Here the calculated maximum shift of a host atom, outward shift of the neighbours and defect formation energy are shown for 12 point defects in crystals that contain arsenic. The values come from PBE calculations carried out in GPAW.

```
crystal       crystal structure                                                                        defect  max. shift of a host atom (Å)  mean outward shift of neighbours (Å)  defect formation energy (eV)
Al5As4P                     R3m                                    Al vacancy (site 5 of 5), cell of 29 atoms                           0.20                                −0.144                          4.09
Al4BAs5                     R3m                                    Al vacancy (site 4 of 4), cell of 29 atoms                           0.29                                −0.263                          3.41
AlGa2SbAs2                 Imm2                                   As vacancy (next to 4 Ga), cell of 29 atoms                           0.56                                −0.108                          3.10
Al2AsP                    P-4m2                                           As-on-Al antisite, cell of 32 atoms                           0.18                                 0.137                          2.39
BAs                    wurtzite                                            B-on-As antisite, cell of 36 atoms                           0.26                                −0.248                          2.37
ZnGeAs2                   I-42d                                                  Zn vacancy, cell of 31 atoms                           0.26                                −0.245                          2.02
Ga3AlAs4                   Amm2                             As-on-Ga antisite (site 1 of 2), cell of 32 atoms                           0.15                                 0.117                          1.91
GaInAs2                   P-4m2  Ga-on-As antisite, +1.5% biaxial strain in the (001) plane, cell of 32 atoms                           0.15                                −0.006                          1.81
AlInAsP                     R3m                                            P-on-In antisite, cell of 28 atoms                           0.20                                −0.058                          1.50
Al3In3As5P                 P3m1                             As-on-In antisite (site 3 of 3), cell of 36 atoms                           0.09                                −0.001                          1.34
GeAs                       I4mm                                                  As vacancy, cell of 31 atoms                           0.61                                −0.094                          0.97
Cu6Hg3As4S12                 R3                              As-on-S antisite (site 4 of 4), cell of 25 atoms                           0.21                                 0.033                          0.91
```

The outward shift of the neighbours ranges from −0.263 Å for the Al vacancy in Al4BAs5 to 0.137 Å for the As-on-Al antisite in Al2AsP. In this table, a larger outward shift of the neighbours mostly goes along with a smaller maximum shift of a host atom. The B-on-As antisite in BAs and the As vacancy in GeAs are one counterexample. The outward shift of the neighbours of the As vacancy in GeAs (−0.094 Å) is larger than that of the B-on-As antisite in BAs (−0.248 Å), but the maximum shift of a host atom of the As vacancy in GeAs (0.61 Å) is larger than that of the B-on-As antisite in BAs (0.26 Å).

All defects considered here are neutral. Their energies refer to atoms exchanged with the pure elements.